Defect formation energy, maximum shift of a host atom and outward shift of the neighbours in point defects in crystals that contain nitrogen

This entry lists 18 point defects in crystals that contain nitrogen together with their defect formation energy, maximum shift of a host atom and outward shift of the neighbours, which I obtained from PBE calculations in Quantum ESPRESSO 7.5.

| crystal | crystal structure | defect | defect formation energy (eV) | max. shift of a host atom (Å) | mean outward shift of neighbours (Å) |
|---|---|---|---|---|---|
| ZrHfN2 | P-6m2 | Zr vacancy, cell of 35 atoms | 3.763 | 0.10 | 0.097 |
| In2SN | R-3m | S-on-N antisite, cell of 28 atoms | -1.024 | 0.23 | 0.218 |
| B2PN | P3m1 | P-on-B antisite (3-fold site), cell of 36 atoms | 2.652 | 0.37 | 0.363 |
| Ti2AlN | P6_3/mmc | N-on-Al antisite, cell of 32 atoms | 2.069 | 0.09 | -0.018 |
| Nb2VCN2 | I4/mmm | N vacancy, cell of 29 atoms | 1.527 | 0.29 | -0.077 |
| Al6C3N2 | R-3m | Al vacancy (next to 1 C and 3 N), cell of 32 atoms | 5.367 | 0.76 | 0.147 |
| Ti4CN3 | Cmmm | Ti vacancy (next to 2 C and 4 N), cell of 31 atoms | 4.657 | 0.09 | 0.059 |
| HfNbCN | R3m | C-on-N antisite, cell of 28 atoms | 1.173 | 0.05 | -0.031 |
| Zr2TiN3 | I4/mmm | Zr vacancy, cell of 29 atoms | 2.766 | 0.17 | 0.086 |
| TaW2N3 | P-6m2 | N vacancy (next to 3 Ta and 3 W), cell of 23 atoms | 1.411 | 0.07 | -0.019 |
| ZrHf3N4 | Pm-3m | Zr vacancy, cell of 31 atoms | 2.280 | 0.05 | 0.035 |
| Zr2HfN3 | I4/mmm | Hf-on-Zr antisite, cell of 30 atoms | 0.056 | 0.04 | -0.036 |
| Si3Ge3N8 | P-6 | Si vacancy, cell of 27 atoms | 11.179 | 0.25 | 0.126 |
| AlGaPN | R3m | Ga-on-P antisite, cell of 28 atoms | 2.812 | 0.20 | 0.093 |
| ZrTiVN3 | P3m1 | Zr-on-V antisite, cell of 24 atoms | -1.176 | 0.08 | 0.070 |
| ZrTi7N4 | Amm2 | Ti vacancy (site 3 of 4), cell of 23 atoms | 3.709 | 0.10 | 0.075 |
| ZrTiN2 | P4/mmm | Ti vacancy, cell of 31 atoms | 2.551 | 0.13 | 0.125 |
| TiCrN2 | P4/mmm | N vacancy (next to 2 Cr and 4 Ti), cell of 31 atoms | 1.982 | 0.09 | 0.073 |

The largest maximum shift of a host atom here belongs to the Al vacancy in Al6C3N2, at 0.76 Å. At the other end is the Hf-on-Zr antisite in Zr2HfN3, with 0.04 Å. Where the outward shift of the neighbours is larger, the maximum shift of a host atom tends to be larger too, with some exceptions. An exception I find is the N vacancy in TiCrN2, whose outward shift of the neighbours (0.073 Å) is larger than that of the N vacancy in Nb2VCN2 (-0.077 Å) while its maximum shift of a host atom (0.09 Å) is smaller than that of the N vacancy in Nb2VCN2 (0.29 Å). I treat the defects as neutral and give their energies for atoms exchanged with the pure elements.